# Calculated volume per atom, minimum optical phonon frequency and elastic constant C11 for crystals of four elements

Here you will find 10 crystals of four elements, each with its volume per atom, minimum optical phonon frequency and elastic constant C11 as calculated in SevenNet 0.13.0 at the SevenNet-0 level.

| crystal | volume per atom (Å³) | min. optical phonon at Γ (cm⁻¹) | C11 (GPa) |
|---|---|---|---|
| Al2In4Sb5As (P3m1) | 33.096 | 22 | 55.98 |
| ZrHfMoN3 (P3m1) | 11.378 | 23 | 274.91 |
| Ga2In5As6P (R3m) | 27.440 | 23 | 80.76 |
| ZrHf2TiSe8 (I-42m) | 23.288 | 32 | 135.82 |
| Sr3Ru2SnO9 (P4/mmm) | 13.087 | 49 | 229.37 |
| NiPdSiGe (P4mm) | 13.886 | 59 | 150.52 |
| BaSrRu2O6 (P4/mmm) | 13.023 | 61 | 191.61 |
| Mn2FeSnC (P4/mmm) | 11.912 | 69 | 287.65 |
| NbMoSiC (P-6m2) | 13.562 | 76 | 292.48 |
| Mg2SiSnN4 (I-4) | 12.557 | 218 | 200.61 |

Of all the crystals listed, Al2In4Sb5As comes out with the largest volume per atom (33.096 Å³), while ZrHfMoN3 has the smallest (11.378 Å³). The volume per atom mostly falls as the elastic constant C11 rises. NbMoSiC does not fit this tendency. Its elastic constant C11 is higher than that of Mg2SiSnN4 (292.48 GPa against 200.61 GPa), yet its volume per atom is larger (13.562 Å³ against 12.557 Å³). Splitting the table helps here: 3 crystals contain tin, with a mean volume per atom of 12.519 Å³, against 19.382 Å³ for the others.